### Table of volume per atom and refractive index for crystals that contain magnesium

The following table holds calculated volume per atom and refractive index for 12 crystals that contain magnesium. The calculations used r2SCAN+D4 and were run in the unnamed code.

```
crystal,volume per atom (Å³),long-wavelength refractive index
MgF2 (P4_2/mnm),10.77,1.4
SrMg2O3 (Immm),12.12,1.8
Mg2ZnO3 (P-3m1),9.36,1.9
MgGaInO4 (Imma),11.48,1.9
MgSe (P6_3mc),26.04,2.1
Mg2GaAgS4 (I-42m),21.85,2.2
MgS (NiAs type),17.49,2.2
Mg3SeS2 (Cmcm),18.43,2.3
Mg3N2 (R-3c),11.86,2.3
MgAlGaSe4 (I-4),25.19,2.3
MgCdTe2 (Pmc2_1),34.12,2.4
Mg2TeSe (P4/mmm),23.24,2.6
```

The largest volume per atom in the table belongs to MgCdTe2, the smallest volume per atom to Mg2ZnO3. On the whole, a larger volume per atom goes with a higher refractive index.

The tendency does not hold for MgSe and Mg3SeS2. Although MgSe has a larger volume per atom (26.04 Å³, compared with 18.43 Å³), its refractive index is lower: 2.1 against 2.3. The tendency also fails for Mg2GaAgS4 and Mg3N2. Of the two, Mg2GaAgS4 has the larger volume per atom, at 21.85 Å³ against 11.86 Å³, while its refractive index (2.2) is lower than that of Mg3N2 (2.3).